For 8 crystals of three elements, the band gaps were computed at the PBE+U level with VASP. The table gives the results. All crystals entered the calculations in structures previously relaxed with LDA. No calculation was needed for the mean atomic mass, which follows from the formula.

| crystal | mean atomic mass (u) | band gap (eV) |
|---|---|---|
| Li8SiO6 (P6_3cm) | 12 | 5.008 |
| Li8TiO6 (P6_3cm) | 13 | 4.532 |
| Li8GeO6 (P6_3cm) | 15 | 3.951 |
| Li8SnO6 (P6_3cm) | 18 | 2.599 |
| NiPtF6 (R-3) | 46 | 2.341 |
| CeRu4P12 (Im-3) | 54 | 0.195 |
| EuRu4P12 (Im-3) | 55 | 0.000 |
| TiWO4 (Cmmm) | 49 | 0.000 |

Along Li8SiO6 5.008 eV, Li8GeO6 3.951 eV, Li8SnO6 2.599 eV, where a single element moves down its group, the band gap falls steadily. As the mean atomic mass grows, the band gap tends to fall, though not in every case. CeRu4P12 and TiWO4 go against this tendency. CeRu4P12 has the higher mean atomic mass (54 u against 49 u), yet its band gap, 0.195 eV, is larger than that of TiWO4, 0.000 eV. The mean band gap is 4.022 eV for the 4 crystals that contain lithium and 0.634 eV for the remaining ones.